## Transverse speed of sound and formation energy of crystals that contain silicon: calculated values

Using the unnamed code and PBEsol, we determined the transverse speed of sound and formation energy of 15 crystals that contain silicon. The table summarizes these results. The mean atomic mass was not a result of the calculations but followed from the chemical formula.

\begin{tabular}{lrrr}
\hline
crystal & mean atomic mass (u) & transverse speed of sound (km/s) & formation energy (eV/atom) \\
\hline
AuSi (NiAs type) & 113 & 1.41 & 0.08 \\
Cu2HgSiSe3S (Cm) & 78 & 2.07 & -0.32 \\
Cd2SiGeAs3P (P1) & 73 & 2.51 & -0.09 \\
NiMoSi (half-Heusler) & 61 & 2.52 & -0.01 \\
SiGe6Sn4C (Cm) & 79 & 2.56 & 0.24 \\
TiSiO4 (C2) & 23 & 2.58 & -2.92 \\
NiPt3Si4 (Pm) & 95 & 2.71 & -0.70 \\
NiPtSi2 (Pmn2\_1) & 77 & 2.90 & -0.65 \\
Mg2Si2As3P (C2) & 45 & 2.92 & -0.32 \\
SiGeSnPbO8 (Imm2) & 46 & 3.59 & -1.66 \\
Si9GeSn2 (Cm) & 47 & 3.82 & 0.09 \\
Si2SnN4 (Pm) & 33 & 4.00 & -0.58 \\
SiGe3N4O2 (P1) & 33 & 4.02 & -0.90 \\
TiMoSiC (P6\_3mc) & 46 & 4.46 & -0.63 \\
Fe2Si3Ge (I4mm) & 45 & 4.53 & -0.40 \\
\hline
\end{tabular}

The transverse speed of sound tended to fall as the mean atomic mass rose. The comparison of TiMoSiC with TiSiO4 ran counter to this: a mean atomic mass of 46 u against 23 u came with a transverse speed of sound of 4.46 km/s against 2.58 km/s, so the transverse speed of sound of TiMoSiC was higher.